## Crystals of three elements: calculated product of resistivity and mean free path and electron mean free path at 300 K

We calculated the product of resistivity and mean free path and electron mean free path at 300 K for 11 crystals of three elements and collected the results in the table below. The method was r2SCAN, and the program was the unnamed code.

```
crystal            resistivity × mean free path (×10⁻¹⁶ Ω m²)  electron mean free path at 300 K (nm)
AlGaRu2 (Heusler)                                        6.01                                   6.98
Ta2NbMo3 (P4/mmm)                                        7.16                                  15.10
NbPtRu2 (P4/mmm)                                         8.30                                   9.60
Al2Cu3Ag (P3m1)                                          9.50                                  15.48
IrWGe2 (Heusler)                                         9.85                                   3.85
TaRuGe (P-6m2)                                           9.86                                   4.06
ZrTaC2 (R-3m)                                           10.54                                   6.15
In4NiAu (P4/mmm)                                        10.85                                  17.09
TiSiGe (F222)                                           12.99                                  10.58
SrPdGe3 (I4mm)                                          15.47                                   7.58
SrPdAs (P6_3/mmc)                                       16.28                                   5.04
```

Sorting the crystals by product of resistivity and mean free path did not put the electron mean free path at 300 K in any clear order. We split the table into two groups. The 4 crystals that contain germanium had a mean electron mean free path at 300 K of 6.52 nm, and the rest had a mean of 10.78 nm. The longest electron mean free path at 300 K in the table belonged to In4NiAu, with 17.09 nm, and the shortest to IrWGe2, with 3.85 nm.